The following table collects the calculated surface energy and work function of 13 films with (001) faces that contain ruthenium. The calculations were carried out in Quantum ESPRESSO at the PBEsol level.

```
crystal       crystal structure    film  surface energy (J/m²)  work function (eV)
Ba2RuO4(001)             I4/mmm  13.3 Å                  0.441                2.01
GaRu2Bi(001)               P2_1  15.2 Å                  0.951                4.30
NiRuGe2(001)               P2_1   4.7 Å                  1.269                4.78
RuSbS(001)               P2_1/c  11.5 Å                  1.284                4.68
Al3Ru2(001)              I4/mmm   7.1 Å                  1.509                3.40
Mg3Ru2(001)              P4_132   6.9 Å                  1.546                3.91
RuGe(001)                 P2_13   7.2 Å                  1.944                4.71
RuO2(001)                rutile   9.3 Å                  1.967                4.40
PdRuSi2(001)               P2_1  14.2 Å                  2.040                4.75
CoRuSi2(001)               P2_1   4.6 Å                  2.197                4.67
Ni3Ru(001)                 Pmmn   8.6 Å                  2.832                5.01
CoRu3(001)                 C2/m   4.6 Å                  3.155                5.02
Ru(001)                     fcc  20.7 Å                  3.483                5.01
```

The work function ranges from 2.01 eV for Ba2RuO4(001) to 5.02 eV for CoRu3(001). A larger work function goes, as a rule, with a higher surface energy. An exception is NiRuGe2(001) compared with RuO2(001). Although NiRuGe2(001) has the larger work function, 4.78 eV against 4.40 eV, its surface energy of 1.269 J/m² is lower than the 1.967 J/m² of RuO2(001).